## Table of work function and density of states near the Fermi level for films that contain lithium

The following 12 films that contain lithium were calculated with PBEsol. The program was GPAW 26.7.0. The table shows their work function and density of states near the Fermi level. The crystal structures had been relaxed beforehand with PBE.

| crystal | crystal structure | film | work function (eV) | DOS within 0.2 eV of the Fermi level (states/eV per atom) |
|---|---|---|---|---|
| LiC6(10-10) | P6/mmm | 11.2 Å | 5.52 | 0.28 |
| LiO2(001) | Pnnm | 6.6 Å | 4.83 | 0.78 |
| LiCdNi2P2(100) | – | 8 Å, Cd at the surface | 4.63 | 0.65 |
| LiCdFe2As2(100) | – | 8 Å, Cd at the surface | 4.47 | 0.69 |
| Li3Be5In2As5(100) | – | 9 Å, In at the surface | 4.21 | 0.17 |
| LiFeAs(100) | – | 8 Å, Li at the surface | 4.17 | 0.69 |
| LiAl(110) | – | 11 Å, Li at the surface | 4.02 | 0.24 |
| LiYAlSi2(100) | Imm2 | 6.0 Å | 3.89 | 0.53 |
| Li2PtSb(110) | F-43m | 4.5 Å | 3.65 | 0.41 |
| Li2Mg2Sc(110) | – | 9 Å, Sc at the surface | 3.33 | 0.99 |
| Li3Mg2(110) | – | 9 Å, Li at the surface | 3.19 | 0.52 |
| LiCd(111) | Fd-3m | 11.6 Å | 3.10 | 0.41 |

No clear connection between the density of states near the Fermi level and the work function can be seen here. At the top of the range lies Li2Mg2Sc(110), with a density of states near the Fermi level of 0.99 states/eV per atom. At the bottom lies Li3Be5In2As5(100), with 0.17 states/eV per atom.